### Electron affinity and minimum direct gap for a set of films that contain gallium

Listed below are the electron affinity and minimum direct gap of 8 films that contain gallium. All values were obtained from r2SCAN+D3(BJ) calculations in GPAW. The calculations used crystal structures that had been relaxed with r2SCAN.

| crystal | crystal structure | film | electron affinity (eV) | minimum direct gap (eV) |
|---|---|---|---|---|
| Ga2Te5(100) | I4/m | 7.9 Å | 4.09 | 1.531 |
| AlGa2SbAs2(100) | I-4m2 | 8.2 Å | 3.97 | 1.144 |
| Ga2O3(0001) | R-3c | 9.0 Å | 3.52 | 3.594 |
| AlGaInP3(010) | Cm | 3.9 Å | 3.58 | 2.475 |
| AlGa2As2P(010) | Imm2 | 7.9 Å | 4.06 | 1.797 |
| AlGaPN(11-20) | P3m1 | 8.7 Å | 4.09 | 1.099 |
| AlGa4As5(010) | Cm | 8.1 Å | 3.97 | 1.626 |
| GaInAs2(11-20) | R3m | 4.2 Å | 3.52 | 2.091 |

The electron affinity tends to decrease as the minimum direct gap increases: crystals whose minimum direct gap is larger mostly have a smaller electron affinity. One deviation concerns AlGa2As2P(010) and AlGa2SbAs2(100): with 1.797 eV against 1.144 eV, AlGa2As2P(010) has the larger minimum direct gap, yet its electron affinity, 4.06 eV, is larger than the 3.97 eV of AlGa2SbAs2(100). The mean electron affinity is 3.93 eV over the 5 entries that contain aluminium and 3.71 eV over all other entries.